**Debye temperature, Young's modulus and minimum optical phonon frequency of crystals that contain arsenic**

Below are Debye temperature, Young's modulus and minimum optical phonon frequency of 14 crystals that contain arsenic. The values come from LDA calculations run in CP2K.

```json
[
  {"crystal": "In2BiAs", "structure": "I-42d", "elastic Debye temperature (K)": 189.5, "Young's modulus (GPa)": 56.95, "min. optical phonon at Γ (cm⁻¹)": 32.5},
  {"crystal": "RbSnAs", "structure": "P6_3mc", "elastic Debye temperature (K)": 205.6, "Young's modulus (GPa)": 47.29, "min. optical phonon at Γ (cm⁻¹)": 37.9},
  {"crystal": "SbAs3", "structure": "Pm", "elastic Debye temperature (K)": 262.0, "Young's modulus (GPa)": 80.06, "min. optical phonon at Γ (cm⁻¹)": 65.4},
  {"crystal": "AlGaBiAs", "structure": "I2_12_12_1", "elastic Debye temperature (K)": 262.8, "Young's modulus (GPa)": 84.48, "min. optical phonon at Γ (cm⁻¹)": 50.8},
  {"crystal": "Al4Bi2SbAs", "structure": "P-42m", "elastic Debye temperature (K)": 263.5, "Young's modulus (GPa)": 79.06, "min. optical phonon at Γ (cm⁻¹)": 49.4},
  {"crystal": "GaInAsN", "structure": "Cm", "elastic Debye temperature (K)": 278.4, "Young's modulus (GPa)": 78.04, "min. optical phonon at Γ (cm⁻¹)": 39.1},
  {"crystal": "Cd2Sn2AsP3", "structure": "C2", "elastic Debye temperature (K)": 280.4, "Young's modulus (GPa)": 82.28, "min. optical phonon at Γ (cm⁻¹)": 54.3},
  {"crystal": "In4AsP3", "structure": "I-42m", "elastic Debye temperature (K)": 285.2, "Young's modulus (GPa)": 84.23, "min. optical phonon at Γ (cm⁻¹)": 60.2},
  {"crystal": "Al2Ga2Sb3As", "structure": "R3m", "elastic Debye temperature (K)": 296.5, "Young's modulus (GPa)": 88.80, "min. optical phonon at Γ (cm⁻¹)": 38.0},
  {"crystal": "CdSiAs2", "structure": "I-42d", "elastic Debye temperature (K)": 302.3, "Young's modulus (GPa)": 90.22, "min. optical phonon at Γ (cm⁻¹)": 47.6},
  {"crystal": "Ga2InAs2P", "structure": "I-4m2", "elastic Debye temperature (K)": 322.8, "Young's modulus (GPa)": 101.79, "min. optical phonon at Γ (cm⁻¹)": 57.0},
  {"crystal": "Al2Ga2SbAs3", "structure": "Pm", "elastic Debye temperature (K)": 338.8, "Young's modulus (GPa)": 102.70, "min. optical phonon at Γ (cm⁻¹)": 56.9},
  {"crystal": "InBAsN", "structure": "P3m1", "elastic Debye temperature (K)": 458.6, "Young's modulus (GPa)": 177.61, "min. optical phonon at Γ (cm⁻¹)": 95.0},
  {"crystal": "Al3AsP2", "structure": "I-4m2", "elastic Debye temperature (K)": 485.0, "Young's modulus (GPa)": 118.96, "min. optical phonon at Γ (cm⁻¹)": 106.2}
]
```

As a rule, the Young's modulus is higher in crystals whose minimum optical phonon frequency is higher. An exception: SbAs3 has a higher minimum optical phonon frequency than CdSiAs2 (65.4 cm⁻¹, 47.6 cm⁻¹), while its Young's modulus of 80.06 GPa is lower than the 90.22 GPa of CdSiAs2. Likewise, Al4Bi2SbAs does not follow the tendency when set against Al2Ga2Sb3As. Its minimum optical phonon frequency is higher (49.4 cm⁻¹ compared with 38.0 cm⁻¹), and still its Young's modulus is lower (79.06 GPa compared with 88.80 GPa). Minimum optical phonon frequency is highest for Al3AsP2, at 106.2 cm⁻¹, and lowest for In2BiAs, at 32.5 cm⁻¹.

Calculations of this kind leave open whether each crystal can be made. Some of them exist only on paper.